Listed here are 11 crystals that contain bromine with their volume per atom and band gap, calculated with PBE+D3(BJ) in CP2K.

| crystal | structure | volume per atom (Å³) | band gap (eV) |
|---|---|---|---|
| CsSnIBr2 | Amm2 | 42.59 | 0.3 |
| RbBr | rock salt | 41.30 | 4.2 |
| KBr | rock salt | 35.78 | 4.4 |
| BiSbBr6 | C2 | 34.98 | 2.3 |
| Ca4GeBr4 | P-43m | 34.91 | 0.4 |
| BaBiS2Br | I4mm | 31.97 | 0.0 |
| HgBr | I4_1/amd | 30.37 | 0.0 |
| Hg2AsBr | P3m1 | 27.88 | 0.0 |
| NaBr | rock salt | 26.07 | 4.2 |
| Sr2CuBr2O2 | I4/mmm | 19.47 | 0.0 |
| LiBr | rock salt | 19.43 | 5.2 |

Replacing one element by the next in its group does not shift the band gap in a fixed direction: LiBr 5.2 eV, NaBr 4.2 eV, KBr 4.4 eV, RbBr 4.2 eV. The volume per atom shows no clear trend with the band gap.